**Crystals of space group R3m, shear modulus, mean nearest-neighbour distance, elastic constant C12 and elastic constant C44**

I calculated the shear modulus, mean nearest-neighbour distance, elastic constant C12 and elastic constant C44 of 11 crystals of space group R3m with MACE-MPA-0 in MACE, and the table below lists the results.

| crystal | shear modulus (GPa) | mean nearest-neighbour distance (Å) | C12 (GPa) | C44 (GPa) |
|---|---|---|---|---|
| MgCd4S5 | 14.8 | 2.5400 | 46 | 12.63 |
| Zn6CdTe5Se2 | 19.2 | 2.6172 | 32 | 16.34 |
| Ga3InSb4 | 22.8 | 2.7054 | 30 | 19.79 |
| Zn5Cd2O7 | 31.2 | 2.0219 | 82 | 24.06 |
| Al8Sb4AsP3 | 29.1 | 2.4640 | 45 | 26.62 |
| MgZn4O5 | 43.2 | 2.0011 | 98 | 37.07 |
| Mn2Fe2Co2PdPt | 57.5 | 2.5369 | 83 | 51.08 |
| Ti3Co7Mo3 | 65.9 | 2.4711 | 154 | 54.53 |
| NbSiC2 | 67.8 | 1.9834 | 103 | 62.43 |
| GaB6P7 | 72.2 | 1.9823 | 67 | 62.61 |
| TaCo3CuW | 77.4 | 2.4925 | 198 | 73.23 |

Crystals with a higher shear modulus mostly have a higher elastic constant C12 as well, though not in every case. GaB6P7 and MgZn4O5 do not fit the trend: shear modulus 72.2 GPa against 43.2 GPa, yet elastic constant C12 67 GPa against 98 GPa, so the elastic constant C12 of GaB6P7 is lower.

There is one more case of this kind. Although the shear modulus of Ga3InSb4 (22.8 GPa) is higher than that of MgCd4S5 (14.8 GPa), the elastic constant C12 of Ga3InSb4 is lower, 30 GPa compared with 46 GPa for MgCd4S5. The elastic constant C12 of TaCo3CuW, 198 GPa, is the highest elastic constant C12 here, while that of Ga3InSb4, 30 GPa, is the lowest elastic constant C12.

These calculations don't tell me whether all of these crystals can actually be made. Some exist only on paper.